**Formation energy and Debye temperature of crystals that contain silicon**

The values in the following table are formation energy and Debye temperature for 11 crystals that contain silicon, all computed with PET-MAD-S 1.6 in UPET. Calculations of this kind do not show whether all of these crystals can be made. Some of them exist only on paper.

| crystal | formation energy (eV/atom) | elastic Debye temperature (K) |
|---|---|---|
| HgSiSbAs (I2_12_12_1) | 0.05 | 226.2 |
| Si4GeSn (C222_1) | 0.08 | 406.0 |
| HfPtSi2 (Pmc2_1) | -0.57 | 305.5 |
| SiSn3 (P-4m2) | 0.12 | 223.6 |
| Si5Ge7 (Pm) | 0.00 | 393.9 |
| TaSi2Ge2PbC2 (P2) | 0.46 | 297.4 |
| TaVSi2 (R-3m) | -0.05 | 404.5 |
| TiMoSi2Ge2 (F222) | -0.34 | 579.2 |
| Si7Ge3Sn2 (Cm) | 0.11 | 384.2 |
| Si5SnN8 (Pm) | -0.96 | 730.8 |
| TiWSi4 (Amm2) | -0.24 | 510.4 |

On the whole, the Debye temperature falls as the formation energy rises: where the formation energy is higher, the Debye temperature is mostly lower. Compare Si4GeSn and HfPtSi2: formation energy 0.08 eV/atom and -0.57 eV/atom, Debye temperature 406.0 K and 305.5 K. Here the crystal with the higher formation energy has the higher Debye temperature, against the trend. Si7Ge3Sn2 likewise does not follow the pattern when set beside HgSiSbAs. With 0.11 eV/atom against 0.05 eV/atom, its formation energy is higher, while its Debye temperature is higher: 384.2 K for Si7Ge3Sn2 and 226.2 K for HgSiSbAs. The Debye temperature is highest for Si5SnN8, with 730.8 K, and lowest for SiSn3, with 223.6 K.